# Maximum atomic spin moments of crystals of space group P3m1

Using HSE03 in VASP, we obtained the maximum atomic spin moments of 8 crystals of space group P3m1. The table shows them. We used structures relaxed with rev-vdW-DF2. Unlike the other columns, the mean atomic mass needs no calculation. The formula gives it. Whether every crystal here can be made is not settled by these calculations. Some are hypothetical.

```
crystal	mean atomic mass (u)	max. spin moment of an atom (μB)
MnGeBi2Te5	132	4.45
MnIn2GeTe5	111	4.39
VGe2SbTe5	106	2.10
MnGa2GeTe5	101	4.21
Sc2MnGeTe5	95	4.44
VGe2SbSe5	79	2.02
VSn3SeS7	59	1.26
VGe2SbS5	53	1.97
```

The largest maximum atomic spin moment in the table belongs to MnGeBi2Te5 (4.45 μB). The smallest maximum atomic spin moment belongs to VSn3SeS7 (1.26 μB). A trend links the two properties. When the maximum atomic spin moment is larger, the mean atomic mass is usually higher as well. Compare Sc2MnGeTe5 with VGe2SbTe5. The maximum atomic spin moment of Sc2MnGeTe5 is larger, at 4.44 μB against 2.10 μB. But its mean atomic mass is lower, at 95 u against 106 u. MnGeBi2Te5 and Sc2MnGeTe5 have nearly the same maximum atomic spin moment, 4.45 μB and 4.44 μB. Their mean atomic masses differ clearly: 132 u and 95 u. Along VGe2SbS5 1.97 μB, VGe2SbSe5 2.02 μB, VGe2SbTe5 2.10 μB, the maximum atomic spin moment goes up at each step. The series differs in one element, which moves down its group.